# Crystals of three elements: Debye temperature, elastic constant C11 and maximum zone-centre phonon frequency without LO shift

Using UPET 0.3.1 and PET-MAD-S 1.6, the Debye temperature, elastic constant C11 and maximum zone-centre phonon frequency without LO shift were calculated for 18 crystals of three elements. The results are tabulated below. The mean atomic mass is not a calculated result but follows directly from the chemical formula.

\begin{tabular}{lrrrrr}
\hline
crystal & structure & elastic Debye temperature (K) & mean atomic mass (u) & C11 (GPa) & max. phonon at Γ, no LO shift (cm⁻¹) \\
\hline
TaNb3C4 & Pm-3m & 537 & 63.46 & 539 & 481.01 \\
TaAl6Cu & P4/mmm & 417 & 50.80 & 213 & 359.11 \\
La4SbAs3 & Pm-3m & 269 & 112.77 & 141 & 163.62 \\
K2ClF & P4/mmm & 283 & 33.16 & 41 & 230.34 \\
Ca2AuP & Heusler & 272 & 77.03 & 121 & 193.01 \\
LiSn2As2 & R-3m & 213 & 78.84 & 91 & 230.62 \\
HfPdSn & half-Heusler & 289 & 134.54 & 188 & 195.13 \\
Cu4SnP4 & P-43m & 250 & 55.20 & 107 & 396.89 \\
ScVC2 & R-3m & 898 & 29.98 & 431 & 738.79 \\
Ge2SeS & P4/mmm & 317 & 64.07 & 103 & 118.13 \\
TaWC & P3m1 & 402 & 125.60 & 474 & 643.35 \\
TiNbN2 & P-3m1 & 801 & 42.20 & 524 & 694.53 \\
CaWSe4 & I4\_1/a & 178 & 89.97 & 66 & 315.88 \\
SrZrAs2 & R-3m & 341 & 82.17 & 134 & 209.35 \\
Al2CuPt & P3m1 & 320 & 78.15 & 166 & 379.40 \\
Ge5SnN8 & F-43m & 691 & 42.42 & 333 & 927.31 \\
Mg4TiN4 & P-43m & 749 & 22.35 & 246 & 629.74 \\
MgSiO3 & R-3c & 669 & 20.08 & 266 & 1078.48 \\
\hline
\end{tabular}

The elastic constants C11 range from 41 GPa for K2ClF to 539 GPa for TaNb3C4. In general, the elastic constant C11 rises with the Debye temperature, though not in every case.

The trend does not hold for Ge2SeS and La4SbAs3. Although the Debye temperature of Ge2SeS is higher (317 K compared with 269 K), its elastic constant C11 of 103 GPa is lower than the 141 GPa of La4SbAs3. Of the crystals in the table, 3 contain carbon. Their mean elastic constant C11 is 481 GPa, while that of the rest is 183 GPa.